# Calculated density of states near the Fermi level and density of crystals of space group I4/mmm

For this screening we calculated the density of states near the Fermi level and density of 12 crystals of space group I4/mmm using LDA as implemented in Quantum ESPRESSO 7.5, and the results are collected in the table. Mean atomic masses are included for reference. They come from the formulas, not from the calculations.

| crystal | DOS within 0.2 eV of the Fermi level (states/eV per atom) | mean atomic mass (u) | density (g/cm³) |
|---|---|---|---|
| ScNi2Si2 | 0.7 | 43.70 | 5.51 |
| CaRh2P2 | 0.6 | 61.57 | 6.84 |
| ZrAu2 | 0.5 | 161.72 | 15.08 |
| CaFe2As2 | 0.5 | 60.32 | 6.53 |
| HfAu2 | 0.5 | 190.81 | 18.16 |
| YAg2 | 0.4 | 101.55 | 8.54 |
| YRu2P2 | 0.4 | 70.60 | 7.83 |
| HfTi2CN2 | 0.4 | 52.37 | 8.58 |
| YAu2 | 0.4 | 160.95 | 13.65 |
| CaRh2Si2 | 0.3 | 60.41 | 6.30 |
| Ga2SeO2 | 0.2 | 50.08 | 6.51 |
| HfH2 | 0.2 | 60.17 | 12.03 |

As a rule, though not without exceptions, a crystal with a higher mean atomic mass in this table also has a higher density. An exception to this trend shows up with CaRh2P2 and HfTi2CN2. Although CaRh2P2 has the higher mean atomic mass of the two (61.57 u against 52.37 u), its density is lower, at 6.84 g/cm³ against 8.58 g/cm³. For CaRh2P2 the atoms are heavier than for HfTi2CN2, yet the density is lower. The larger volume per atom explains this: 15.0 Å³ for CaRh2P2 against 10.1 Å³ for HfTi2CN2. The highest density belongs to HfAu2 and the lowest density to ScNi2Si2, with 18.16 g/cm³ and 5.51 g/cm³ respectively. CaFe2As2 and HfH2 have nearly the same mean atomic mass (60.32 u and 60.17 u), but their values of density differ clearly: 6.53 g/cm³ against 12.03 g/cm³.

Volumes from LDA tend to be a little smaller than measured ones, which makes the densities slightly too high.